The table below lists the density of states near the Fermi level and Fermi velocity of 6 crystals that contain yttrium, calculated with WC in FLEUR MaX-R8.1. The crystal structures used in these calculations had previously been relaxed with PBEsol. The mean atomic mass requires no calculation of the kind reported here, since it is fixed by the chemical formula.

| crystal | DOS within 0.2 eV of the Fermi level (states/eV per atom) | mean atomic mass (u) | mean Fermi velocity (×10⁵ m/s) |
|---|---|---|---|
| YVRu2 (P4/mmm) | 0.8 | 85.50 | 2.73 |
| Y2GaAg (P4/mmm) | 0.7 | 88.85 | 3.48 |
| YInPd2 (Heusler) | 0.5 | 104.14 | 6.66 |
| YInCu2 (Heusler) | 0.3 | 82.70 | 6.77 |
| YInAg2 (Heusler) | 0.3 | 104.87 | 7.29 |
| YInAu2 (Heusler) | 0.4 | 149.42 | 8.38 |

The Fermi velocity ranges from 2.73 ×10⁵ m/s for YVRu2 to 8.38 ×10⁵ m/s for YInAu2. On the whole, a higher density of states near the Fermi level is accompanied by a lower Fermi velocity. One departure from the trend concerns YInAu2 and YInCu2. With 0.4 states/eV per atom against 0.3 states/eV per atom, YInAu2 has the higher density of states near the Fermi level, but its Fermi velocity (8.38 ×10⁵ m/s) is higher than that of YInCu2 (6.77 ×10⁵ m/s). In the sequence YInCu2 6.77 ×10⁵ m/s, YInAg2 7.29 ×10⁵ m/s, YInAu2 8.38 ×10⁵ m/s, only one element changes, descending one group of the periodic table, and each step raises the Fermi velocity.